Crystals that contain tin: formation energy, density and mean nearest-neighbour distance

Listed here are 14 crystals that contain tin together with their formation energy, density and mean nearest-neighbour distance. The calculations used MACE-MPA-0 as implemented in MACE. Only the mean atomic mass is not calculated. It is fixed by the formula.

| crystal | formation energy (eV/atom) | mean atomic mass (u) | density (g/cm³) | mean nearest-neighbour distance (Å) |
|---|---|---|---|---|
| Au3Sn (Fm-3m) | -0.0354 | 177.4 | 14.90 | 2.951 |
| AgSnPb (Fmmm) | 0.0151 | 144.6 | 9.37 | 3.044 |
| InAuSn (Amm2) | -0.1992 | 143.5 | 9.33 | 2.904 |
| Cs4HfSnI12 (R-3m) | -1.2665 | 130.6 | 4.45 | 3.200 |
| Ni2AuSn (Cmcm) | -0.1056 | 108.3 | 12.12 | 2.617 |
| LiAg2Sn (Pm-3m) | -0.1665 | 85.3 | 7.60 | 2.777 |
| Si5Sn2Pb (Cm) | 0.2147 | 73.1 | 4.65 | 2.495 |
| La3Sn2N3O4 (Immm) | -1.7778 | 63.3 | 7.12 | 2.216 |
| CdCuSnO3 (Pmm2) | -0.9716 | 57.1 | 5.16 | 2.014 |
| TaGeSn2O8 (I-42m) | -2.0128 | 51.6 | 7.55 | 1.967 |
| Hf3Si2GeSn2O16 (Pmm2) | -2.6432 | 48.2 | 7.23 | 1.901 |
| GeSnO4 (Pnc2) | -1.7444 | 42.6 | 6.46 | 1.916 |
| SiGe2SnO8 (P3) | -1.9849 | 35.0 | 3.06 | 1.714 |
| Mg4SiSnO8 (P2/m) | -2.5611 | 26.6 | 4.24 | 1.959 |

Au3Sn and SiGe2SnO8 mark the two ends of the range in density, with 14.90 g/cm³ and 3.06 g/cm³. As a rule, the entries with a higher mean atomic mass are also those with a higher density. The trend does not hold for Cs4HfSnI12 and TaGeSn2O8. Although the mean atomic mass of Cs4HfSnI12 is higher (130.6 u versus 51.6 u), its density is lower (4.45 g/cm³ versus 7.55 g/cm³). Volume per atom explains the result. For Cs4HfSnI12 it is 48.8 Å³, for TaGeSn2O8 only 11.4 Å³, and the difference is large enough that Cs4HfSnI12 is less dense despite its heavier atoms. A mean density of 12.12 g/cm³ holds for the 3 crystals that contain gold, against 6.08 g/cm³ for the rest.

Not every crystal listed is known to be makeable. Calculations of this kind cannot decide that, and some exist only on paper.